This entry lists 8 crystals of two elements together with their heat capacity at 300 K, Grüneisen parameter, basal-plane Drude plasma energy and basal-plane thermal expansion coefficient at 300 K, which I obtained from PBEsol calculations in VASP 6.6.1.

| crystal | structure | isobaric heat capacity at 300 K (J/(K·mol of atoms)) | Grüneisen parameter at 300 K | basal-plane Drude plasma energy (eV) | basal-plane thermal expansion coefficient at 300 K (×10⁻⁶/K) |
|---|---|---|---|---|---|
| NaHg2 | P6/mmm | 27 | 2.248 | 5.882 | 21.40 |
| PdTe | NiAs type | 25 | 2.236 | 5.407 | 12.35 |
| NiTe | NiAs type | 25 | 2.166 | 5.622 | 12.81 |
| RhTe | NiAs type | 25 | 2.340 | 5.430 | 14.45 |
| CuIr | WC type | 25 | 2.267 | 6.758 | 6.98 |
| LaGa2 | P6/mmm | 25 | 1.466 | 4.171 | 12.71 |
| Ag2H | CdI2 type | 23 | 3.394 | 5.765 | 23.58 |
| TaAl3 | I4/mmm | 22 | 1.560 | 1.931 | 8.38 |

Crystals with a higher basal-plane Drude plasma energy mostly have a larger Grüneisen parameter as well, though not without exceptions. An exception I find is NaHg2, whose basal-plane Drude plasma energy (5.882 eV) is higher than that of RhTe (5.430 eV) while its Grüneisen parameter (2.248) is smaller than that of RhTe (2.340).